**Results for crystals that contain cobalt: density and mean nearest-neighbour distance**

Calculations with SevenNet-l3i5 in SevenNet 0.13.0 gave the density and mean nearest-neighbour distance of the 8 crystals that contain cobalt shown below. Mean atomic mass is determined by the formula and was not calculated.

| crystal | density (g/cm³) | mean nearest-neighbour distance (Å) | mean atomic mass (u) |
|---|---|---|---|
| Al3CoNiRu (P-3m1) | 6.699 | 2.49 | 49.9 |
| Fe3CoNi5Pt3 (Pmm2) | 12.240 | 2.51 | 92.1 |
| CoPd (P4/mmm) | 10.175 | 2.67 | 82.7 |
| Co2Ir2Si3Ge (Pm) | 10.259 | 2.36 | 82.4 |
| Zr2Co2SbP (R3m) | 7.069 | 2.49 | 75.5 |
| Fe4CoNiPt2 (Pmmm) | 11.841 | 2.49 | 91.4 |
| CoB (Pnma) | 7.469 | 1.96 | 34.9 |
| CoCu2AuSn4 (P3m1) | 9.082 | 2.60 | 107.2 |

A higher density generally goes with a higher mean atomic mass. Compare Co2Ir2Si3Ge and CoCu2AuSn4. The density is higher for Co2Ir2Si3Ge (10.259 g/cm³) than for CoCu2AuSn4 (9.082 g/cm³), while the mean atomic mass is lower for Co2Ir2Si3Ge (82.4 u) than for CoCu2AuSn4 (107.2 u). The volume per atom of CoCu2AuSn4 is 19.61 Å³, that of Co2Ir2Si3Ge is 13.34 Å³. Since density is mean atomic mass over volume per atom, the larger volume makes CoCu2AuSn4 less dense than Co2Ir2Si3Ge, despite its heavier atoms. The density ranges from 6.699 g/cm³ for Al3CoNiRu to 12.240 g/cm³ for Fe3CoNi5Pt3.

Some of these crystals exist only on paper. Calculations of this kind do not show which of them can be made.